Computed minimum direct gaps of crystals that contain magnesium

Calculations with r2SCAN+D3(BJ) in VASP supply the minimum direct gaps of 13 crystals that contain magnesium, and the table collects the results. It should be kept in mind that the geometries come from a prior relaxation with PBE. While the other values are calculated, the mean atomic mass simply follows from the chemical formula of each crystal.

```
crystal           minimum direct gap (eV)  mean atomic mass (u)
Mg2Cd3HgTe6 (Cm)                    1.216                112.67
MgTe (wurtzite)                     3.050                 75.95
MgCdSn2O6 (R3)                      2.280                 47.01
MgZn3Cd2O6 (Cm)                     0.970                 45.10
MgZn4S5 (R3m)                       2.691                 44.61
MgSnO3 (C2/m)                       2.682                 38.20
MgZn5O6 (Cm)                        1.525                 37.27
MgGeO3 (C2/m)                       3.385                 28.99
Mg2SiGeO6 (R3)                      5.265                 24.53
MgSiO3 (P2_1/c)                     5.369                 20.08
MgSiO3 (Pnma)                       6.393                 20.08
MgSiO3 (C2/m)                       5.487                 20.08
MgH2 (rutile)                       5.200                  8.77
```

The two ends of the table in minimum direct gap are MgSiO3 (Pnma), with 6.393 eV, and MgZn3Cd2O6, with 0.970 eV, the former having the largest minimum direct gap and the latter the smallest minimum direct gap. Crystals with a larger minimum direct gap tend to have a lower mean atomic mass, although this is a tendency rather than a strict rule. MgTe and MgZn5O6 run against this tendency. MgTe has the larger minimum direct gap (3.050 eV against 1.525 eV), while its mean atomic mass of 75.95 u is higher than the 37.27 u of MgZn5O6. MgSiO3 (P2_1/c) and MgH2 also do not follow the pattern, since MgSiO3 (P2_1/c) has the larger minimum direct gap of the two, 5.369 eV to 5.200 eV, while its mean atomic mass of 20.08 u is higher than the 8.77 u of MgH2. Along MgSiO3 (C2/m) 5.487 eV, MgGeO3 3.385 eV, MgSnO3 2.682 eV, where only one element changes down its group, the minimum direct gap decreases from each crystal to the next. A mean minimum direct gap of 5.628 eV is found for the 4 crystals that contain silicon, against 2.555 eV for all the rest.